# Crystals that contain carbon, band gap and refractive index

Calculated band gap and refractive index of 7 crystals that contain carbon are given below. Method: LDA. Program: VASP. All crystal structures come from a prior relaxation with r2SCAN. Mean atomic mass is fixed by the formula and is not a calculated quantity.

<table>
<tr><th>crystal</th><th>structure</th><th>band gap (eV)</th><th>mean atomic mass (u)</th><th>long-wavelength refractive index</th></tr>
<tr><td>CdCN2</td><td>R-3m</td><td>2.201</td><td>38.1</td><td>2.142</td></tr>
<tr><td>SrMgC4</td><td>Cmmm</td><td>1.783</td><td>26.7</td><td>1.917</td></tr>
<tr><td>SiC</td><td>wurtzite</td><td>2.143</td><td>20.0</td><td>2.656</td></tr>
<tr><td>Mg2ZnC3N6</td><td>C2/m</td><td>2.841</td><td>19.5</td><td>1.960</td></tr>
<tr><td>SiC2N4</td><td>Pn-3m</td><td>4.227</td><td>15.4</td><td>1.616</td></tr>
<tr><td>NaLiC2</td><td>Imm2</td><td>3.334</td><td>13.5</td><td>1.689</td></tr>
<tr><td>LiC</td><td>Immm</td><td>3.208</td><td>9.5</td><td>1.823</td></tr>
</table>

Refractive index: maximum 2.656 (SiC), minimum 1.616 (SiC2N4). In most cases, the larger the band gap, the lower the refractive index. Against the tendency: band gap 2.201 eV for CdCN2 and 1.783 eV for SrMgC4, refractive index 2.142 and 1.917. The refractive index of CdCN2 is thus higher despite its larger band gap.